Using VASP 6.6.1 at the PBE+D3(BJ) level, we computed the volume per atom and density of 8 crystals that contain tellurium. The table collects these results. No calculation is behind the mean atomic mass. The formula of each crystal determines it.

\begin{tabular}{lrrrr}
\hline
crystal & structure & volume per atom (Å³) & mean atomic mass (u) & density (g/cm³) \\
\hline
Al3GaTeSe3 & Cm & 26.0 & 64 & 4.12 \\
Hf4TeSe7 & Pm & 24.8 & 116 & 7.77 \\
GaTlTeS & R3m & 27.9 & 108 & 6.45 \\
In2BiSbTe6 & Cm & 31.4 & 133 & 7.00 \\
Sb2TeSeS & P2\_1/m & 27.6 & 96 & 5.80 \\
TeSe5 & P2 & 25.5 & 87 & 5.67 \\
GaAuTeSe & P-6m2 & 28.0 & 118 & 7.02 \\
In8Te3Se3S2 & Pm & 30.8 & 100 & 5.39 \\
\hline
\end{tabular}

The density is highest for Hf4TeSe7, at 7.77 g/cm³, and lowest for Al3GaTeSe3, at 4.12 g/cm³. Compare the density with the mean atomic mass: where one is higher, the other is usually higher too.

Hf4TeSe7 and In2BiSbTe6 go against this. The density is higher for Hf4TeSe7 (7.77 g/cm³) than for In2BiSbTe6 (7.00 g/cm³), whereas the mean atomic mass of Hf4TeSe7, 116 u, is lower than that of In2BiSbTe6, 133 u. Although In2BiSbTe6 has the heavier atoms, it is less dense than Hf4TeSe7. This is entirely due to the volume per atom, which is 31.4 Å³ for In2BiSbTe6 and 24.8 Å³ for Hf4TeSe7. Density is mean atomic mass over volume per atom, so the extra room more than offsets the extra mass.